## The c-axis Drude plasma energy, maximum zone-centre phonon frequency without LO shift, c-axis product of resistivity and mean free path and formation energy of crystals of three elements

Using PBEsol in VASP, we calculated the c-axis Drude plasma energy, maximum zone-centre phonon frequency without LO shift, c-axis product of resistivity and mean free path and formation energy of 7 crystals of three elements, and the results are collected in the table below.

| crystal | c-axis Drude plasma energy (eV) | max. phonon at Γ, no LO shift (cm⁻¹) | c-axis product of resistivity and mean free path (×10⁻¹⁶ Ω m²) | formation energy (eV/atom) |
|---|---|---|---|---|
| InAg2Au (P-3m1) | 7.37 | 168.3 | 11.7 | 0.0148 |
| CaCo2Ge2 (I4/mmm) | 4.53 | 307.6 | 13.2 | -0.5245 |
| NiPtSi2 (P4mm) | 5.18 | 413.9 | 13.0 | -0.5706 |
| Mg2Ni3B (R-3m) | 5.50 | 420.2 | 7.3 | -0.2286 |
| ZrNi2Si2 (I4/mmm) | 6.35 | 500.6 | 7.1 | -0.9011 |
| WMoN (R3m) | 3.98 | 639.7 | 12.9 | -0.3191 |
| Ag2BC2 (I4/mmm) | 1.09 | 1464.4 | 253.1 | 1.2143 |

On the whole, crystals with a higher c-axis Drude plasma energy have a smaller c-axis product of resistivity and mean free path, though the rule is not strict. The trend is not without exceptions. The c-axis Drude plasma energy of InAg2Au is higher than that of Mg2Ni3B, 7.37 eV compared with 5.50 eV, but the c-axis product of resistivity and mean free path of InAg2Au is larger: 11.7 ×10⁻¹⁶ Ω m² against 7.3 ×10⁻¹⁶ Ω m². The c-axis Drude plasma energy spans the range from 1.09 eV for Ag2BC2 to 7.37 eV for InAg2Au.